Density of states near the Fermi level and net spin moment per atom computed for films that contain cobalt

This section treats 11 films that contain cobalt. The table gives their density of states near the Fermi level and net spin moment per atom, each computed with r2SCAN in the unnamed code. The geometries rest on PBEsol, with which we relax each crystal before the calculations reported here.

```
crystal,crystal structure,film,DOS within 0.2 eV of the Fermi level (states/eV per atom),net moment per atom (μB)
CoRuSiGe(100),P2_1,9.2 Å,0.490,0.11
CoNiRh2(100),–,"8 Å, Ni at the surface",0.868,1.21
CoCuAg(11-20),P3m1,5.3 Å,0.522,0.62
MnFe2Co(110),P4mm,7.9 Å,0.852,2.60
Co5Si3Ge2(101),P4/mmm,10.8 Å,0.436,0.23
FeCo2(001),Cmcm,10.2 Å,0.816,2.11
Al6CoNiRu4(010),Cmmm,18.5 Å,0.475,0.06
CoCu2(100),C2/m,18.4 Å,0.601,0.59
CoAg(11-20),WC type,5.3 Å,0.707,0.95
Co2RhRu2(11-20),R3m,5.2 Å,1.276,1.03
MnCo2Si(110),Heusler,5.9 Å,0.526,1.36
```

On the whole, the net spin moment per atom grows with the density of states near the Fermi level, although the trend admits exceptions. One exception concerns Co2RhRu2(11-20) and FeCo2(001): Co2RhRu2(11-20) has the higher density of states near the Fermi level, 1.276 states/eV per atom compared with 0.816 states/eV per atom, but its net spin moment per atom, 1.03 μB, is smaller than the 2.11 μB of FeCo2(001). The density of states near the Fermi level hardly separates CoNiRh2(100) from MnFe2Co(110) (0.868 states/eV per atom against 0.852 states/eV per atom), but the net spin moment per atom does: 1.21 μB for CoNiRh2(100), 2.60 μB for MnFe2Co(110).